Here are calculated values for 11 crystals of three elements, covering volume per atom and effective electron mass, obtained with PBE+D3(BJ) using GPAW 26.7.0.

```
crystal          volume per atom (Å³)  electron mass (mₑ)
Sn3SeS5 (P3m1)                 22.918                 0.4
Hf2Se3S (P3m1)                 23.610                 0.4
Ir2Br5Cl (Amm2)                27.341                 1.3
In4Se3S (P-6m2)                28.248                 0.1
PtSn3S8 (C2/m)                 21.311                 0.5
ZrIN (Pmmn)                    23.779                 0.4
MgCdTe2 (P3m1)                 33.568                 0.1
InCuO2 (R-3m)                  13.885                 0.5
Ga3Te2S (C2/m)                 27.526                 0.3
Sn3Se5S (R3)                   24.967                 0.3
In8Se5S3 (Cm)                  27.910                 0.1
```

Looking at the volume per atom, the extremes are MgCdTe2 at 33.568 Å³ and InCuO2 at 13.885 Å³. There is a general tendency for the effective electron mass to be smaller where the volume per atom is larger, with some exceptions. The trend breaks for Ir2Br5Cl relative to Sn3SeS5, where a larger volume per atom (27.341 Å³ rather than 22.918 Å³) comes with an effective electron mass that is larger, namely 1.3 mₑ rather than 0.4 mₑ. For Ir2Br5Cl and Ga3Te2S the volume per atom is practically the same (27.341 Å³ and 27.526 Å³), whereas the effective electron mass comes out at 1.3 mₑ and 0.3 mₑ respectively.